# Crystals that contain titanium: volume per atom, formation energy and density

Values of volume per atom, formation energy and density were computed with PET-OMat-S in UPET for 9 crystals that contain titanium. They are listed below. The mean atomic mass given in the table is obtained from the formula, not from the calculations.

```
crystal	structure	volume per atom (Å³)	formation energy (eV/atom)	mean atomic mass (u)	density (g/cm³)
TiCuIrW	P4mm	14.6	-0.094	121.9	13.85
TiTaCo3Ru3	P4mm	13.2	-0.195	88.6	11.15
HfTiTaN3	P3m1	10.7	-1.510	74.9	11.61
Zr2HfTiN2	Amm2	15.1	-1.291	72.8	8.01
Ti2Sb	I4/mmm	19.1	-0.473	72.5	6.32
Ti6TaCu4Mo	I4/mmm	15.3	-0.046	68.2	7.40
TiGa3	I4/mmm	15.9	-0.363	64.3	6.71
Ti2Ga3	P4/m	15.9	-0.462	61.0	6.38
HfTiVN3	C2/c	10.2	-1.524	53.2	8.66
```

A higher density usually goes together with a smaller volume per atom in this table. The trend is broken by TiCuIrW and HfTiVN3. With 13.85 g/cm³, TiCuIrW has a higher density than HfTiVN3 with 8.66 g/cm³, but the volume per atom of TiCuIrW (14.6 Å³) is larger than that of HfTiVN3 (10.2 Å³). Density is mean atomic mass over volume per atom. For TiCuIrW the volume per atom is larger than for HfTiVN3, but its mean atomic mass, 121.9 u against 53.2 u, is larger by a greater factor, so TiCuIrW is the denser crystal. It should be kept in mind that these calculations do not establish whether each crystal can be made, and some are known only on paper.